Calculated maximum shift of a host atom, defect formation energy and maximum gap near the Fermi level for point defects in crystals that contain phosphorus

The table contains 10 point defects in crystals that contain phosphorus together with their maximum shift of a host atom, defect formation energy and maximum gap near the Fermi level, which were calculated with r2SCAN in VASP.

```json
[
  {"crystal": "In4SbP3", "crystal structure": "P-43m", "defect": "P-on-Sb antisite, cell of 32 atoms", "max. shift of a host atom (Å)": 0.18, "defect formation energy (eV)": -0.569, "max. gap near the Fermi level (eV)": 0.43},
  {"crystal": "Al4As3P", "crystal structure": "R3m", "defect": "P-on-As antisite (site 1 of 3), cell of 32 atoms", "max. shift of a host atom (Å)": 0.07, "defect formation energy (eV)": -0.207, "max. gap near the Fermi level (eV)": 1.71},
  {"crystal": "AlIn2P3", "crystal structure": "P3m1", "defect": "In interstitial, cell of 25 atoms", "max. shift of a host atom (Å)": 2.63, "defect formation energy (eV)": 4.391, "max. gap near the Fermi level (eV)": 0.21},
  {"crystal": "ZnGaPS", "crystal structure": "R3m", "defect": "P-on-S antisite, cell of 28 atoms", "max. shift of a host atom (Å)": 0.09, "defect formation energy (eV)": 2.267, "max. gap near the Fermi level (eV)": 2.23},
  {"crystal": "Al4Ga4As3P5", "crystal structure": "Cm", "defect": "As-on-P antisite (site 1 of 5), cell of 32 atoms", "max. shift of a host atom (Å)": 0.08, "defect formation energy (eV)": 0.159, "max. gap near the Fermi level (eV)": 1.57},
  {"crystal": "GaBP2", "crystal structure": "R3m", "defect": "P-on-Ga antisite, cell of 28 atoms", "max. shift of a host atom (Å)": 0.23, "defect formation energy (eV)": 1.764, "max. gap near the Fermi level (eV)": 0.58},
  {"crystal": "Ag5PS4Cl2", "crystal structure": "Amm2", "defect": "Ag interstitial, cell of 37 atoms", "max. shift of a host atom (Å)": 0.28, "defect formation energy (eV)": 1.841, "max. gap near the Fermi level (eV)": 1.46},
  {"crystal": "Al3In2Sb3P2", "crystal structure": "R3m", "defect": "O interstitial, cell of 31 atoms", "max. shift of a host atom (Å)": 0.44, "defect formation energy (eV)": -3.227, "max. gap near the Fermi level (eV)": 0.22},
  {"crystal": "Cd2AsP3", "crystal structure": "C2", "defect": "Cd interstitial, cell of 25 atoms", "max. shift of a host atom (Å)": 0.21, "defect formation energy (eV)": 1.547, "max. gap near the Fermi level (eV)": 0.39},
  {"crystal": "CuAgPO4", "crystal structure": "P2_1/c", "defect": "Ag vacancy, cell of 27 atoms", "max. shift of a host atom (Å)": 0.21, "defect formation energy (eV)": 1.026, "max. gap near the Fermi level (eV)": 2.44}
]
```

Crystals with a larger maximum shift of a host atom tended to have a smaller maximum gap near the Fermi level. The trend was broken by the Ag vacancy in CuAgPO4 and the As-on-P antisite in Al4Ga4As3P5: although the maximum shift of a host atom of the Ag vacancy in CuAgPO4 (0.21 Å) was larger than that of the As-on-P antisite in Al4Ga4As3P5 (0.08 Å), its maximum gap near the Fermi level (2.44 eV) was larger than that of the As-on-P antisite in Al4Ga4As3P5 (1.57 eV). The maximum gap near the Fermi level ranged from 0.21 eV for the In interstitial in AlIn2P3 to 2.44 eV for the Ag vacancy in CuAgPO4. The mean maximum gap near the Fermi level was 0.29 eV for the 3 crystals that contain indium and 1.48 eV for the remaining ones. The defects were neutral, and their energies were taken for atoms exchanged with the pure elements.